Elastic constant C11 and mean nearest-neighbour distance for a set of crystals of space group P3m1 that contain selenium

In the table below are the elastic constant C11 and mean nearest-neighbour distance of 13 crystals of space group P3m1 that contain selenium. These values were not taken from elsewhere but calculated by us with Stillinger-Weber in LAMMPS. We list the mean atomic mass only for reference, since it follows from the chemical formula and not from the calculations.

| crystal | mean atomic mass (u) | C11 (GPa) | mean nearest-neighbour distance (Å) |
|---|---|---|---|
| Zn6Cd2Se3S5 | 63 | 125 | 2.3903 |
| Zn8TeSe3S4 | 63 | 149 | 2.4023 |
| Zn3HgSe4 | 89 | 104 | 2.4709 |
| Zn2TeSe | 84 | 132 | 2.5099 |
| Hg2SeS | 128 | 90 | 2.5607 |
| Hg8Te2Se3S3 | 137 | 74 | 2.5996 |
| Cd8Te3Se4S | 102 | 84 | 2.6243 |
| ZnCd2Te2Se | 104 | 82 | 2.6393 |
| Hg8Te4Se3S | 149 | 69 | 2.6463 |
| Cd2Hg2TeSe3 | 124 | 81 | 2.6495 |
| CdHgTeSe | 130 | 74 | 2.6732 |
| Hg2TeSe | 152 | 69 | 2.6772 |
| Cd5HgTe4Se2 | 119 | 76 | 2.7098 |

- On average, the elastic constant C11 is 118 GPa among the 5 crystals that contain zinc, compared with 77 GPa among the rest of the table.
- There is a general tendency for the elastic constant C11 to be lower where the mean atomic mass is higher, even if not every crystal follows it.
- Against this trend, Hg2SeS combines a higher mean atomic mass than ZnCd2Te2Se (128 u versus 104 u) with an elastic constant C11 that is higher (90 GPa versus 82 GPa).

It should be kept in mind that these calculations say nothing about whether every crystal listed can be synthesised, and some are known only from theory.